The net spin moments per atom of 12 crystals of space group P-6m2 appear in the table that follows. They come from calculations with revTPSS, carried out in VASP 6.6.1. All geometries were taken from earlier relaxations with PBEsol. The mean atomic mass listed here is fixed by the formula and is not part of the computed data.

```
crystal    mean atomic mass (u)  net moment per atom (μB)
Mn3Fe3Sn2                 71.22                     1.431
Co6NiAg                   65.02                     1.397
Co3Ir                     92.25                     1.349
Mn2SiSn                   64.17                     1.004
Cr3Fe3Sn2                 70.12                     0.888
Fe2SiSn                   64.62                     0.711
NiAgRh6                   98.00                     0.503
MnGa2GeO6                 36.30                     0.451
MnGa2PbO6                 49.76                     0.399
NiAgIr6                  164.99                     0.394
Mn4HgPb                  104.59                     0.038
TiNbCo6                   61.80                     0.000
```

Knowing the net spin moment per atom of a crystal in this table tells us little about its mean atomic mass. No crystal in the table exceeds the net spin moment per atom of Mn3Fe3Sn2, which is 1.431 μB, and none falls below that of TiNbCo6, which is 0.000 μB. Compare MnGa2PbO6 and NiAgIr6. Their net spin moments per atom are nearly equal (0.399 μB and 0.394 μB), whereas the mean atomic mass is 49.76 u for the one and 164.99 u for the other.